**Crystals that contain nitrogen: minimum direct gaps**

For 11 crystals that contain nitrogen, the table gives the minimum direct gaps. These are calculated values, obtained with LDA in CP2K 2026.2. The crystal structures used here had been relaxed beforehand with PBE+D3(BJ). The mean atomic mass is not a result of the calculations. It follows directly from the formula of each crystal.

```
crystal	structure	minimum direct gap (eV)	mean atomic mass (u)
In2B4P3N3	Amm2	0.64	33.99
Ga4PN3	Imm2	0.24	43.99
AlB5N6	Amm2	3.08	13.76
AlB3N4	C2/m	2.29	14.43
AlBN2	Amm2	2.75	16.45
BSbN2	R3	2.30	40.15
AlB5N6	R32	3.63	13.76
AlB3N4	Imm2	2.73	14.43
B2SbN3	P-6m2	0.30	30.90
AlB3N4	P-6m2	3.40	14.43
InB7N8	Amm2	0.73	18.91
```

Of all the crystals in the table, AlB5N6 (R32) has the largest minimum direct gap, 3.63 eV, and Ga4PN3 the smallest, 0.24 eV. On the whole, the mean atomic mass is lower where the minimum direct gap is larger, although this is a tendency and not a strict rule. One exception: AlBN2 has a larger minimum direct gap than AlB3N4 (C2/m) (2.75 eV against 2.29 eV), while its mean atomic mass is higher (16.45 u against 14.43 u). A further exception is found for BSbN2 and B2SbN3. The minimum direct gap of BSbN2 is larger (2.30 eV against 0.30 eV), but its mean atomic mass of 40.15 u is higher than the 30.90 u of B2SbN3. A similar minimum direct gap does not guarantee a similar mean atomic mass. AlB3N4 (C2/m) has 2.29 eV and BSbN2 has 2.30 eV, but their mean atomic masses are 14.43 u and 40.15 u. The 6 crystals that contain aluminium have a mean minimum direct gap of 2.98 eV, the others one of 0.84 eV.